# Calculated density, formation energy and volume per atom for crystals that contain phosphorus

For 14 crystals that contain phosphorus I calculated the density, formation energy and volume per atom with PET-OMAD-S, using UPET, and collected the results in the table below. Keep in mind that the mean atomic mass comes from the formula, not from the calculations.

```
crystal                  density (g/cm³)  formation energy (eV/atom)  volume per atom (Å³)  mean atomic mass (u)
TaAsP (P2/c)                         9.5                       -0.63                  16.6                  95.6
CaAsP2 (C2/m)                        3.6                       -0.62                  20.3                  44.2
GaAlP2 (F-43m)                       3.2                       -0.48                  20.3                  39.7
Zn4Cd2Hg2P4BrCl3 (Fmm2)              5.0                       -0.41                  24.7                  74.9
Rb3Lu2P3 (R-3m)                      3.7                       -0.40                  38.8                  87.4
Al3InAs2P2 (P3m1)                    3.7                       -0.39                  22.8                  50.9
Sn2Pb2P2BrCl (P2/m)                  6.4                       -0.38                  26.8                 103.6
Al10Sb3As2P5 (Pm)                    3.4                       -0.36                  23.3                  47.0
AlGa3P2N2 (P3m1)                     4.4                       -0.33                  15.5                  40.8
B3P2N (P3m1)                         3.1                       -0.31                   9.7                  18.1
Ga2In2SbAs2P (C2)                    5.4                       -0.21                  25.9                  84.0
InAuP2 (R3m)                         6.8                        0.07                  22.8                  93.4
Bi2Sb2P3I3 (Cm)                      6.2                        0.10                  30.4                 113.5
Au2SiSbP (Amm2)                      9.0                        0.21                  21.1                 115.0
```

Of all the entries, B3P2N has the lowest density (3.1 g/cm³), while TaAsP has the highest (9.5 g/cm³). As a rough rule, crystals with a higher density here also tend to have a higher mean atomic mass, though not in every case.

Compare TaAsP with Bi2Sb2P3I3. Although TaAsP has the higher density, 9.5 g/cm³ against 6.2 g/cm³, its mean atomic mass of 95.6 u is lower than that of Bi2Sb2P3I3, 113.5 u. Bi2Sb2P3I3 is less dense than TaAsP despite having heavier atoms. With a volume per atom of 30.4 Å³ against 16.6 Å³, the extra room explains the difference. The 4 crystals that contain aluminium have a mean density of 3.7 g/cm³, and the rest have a mean of 5.9 g/cm³.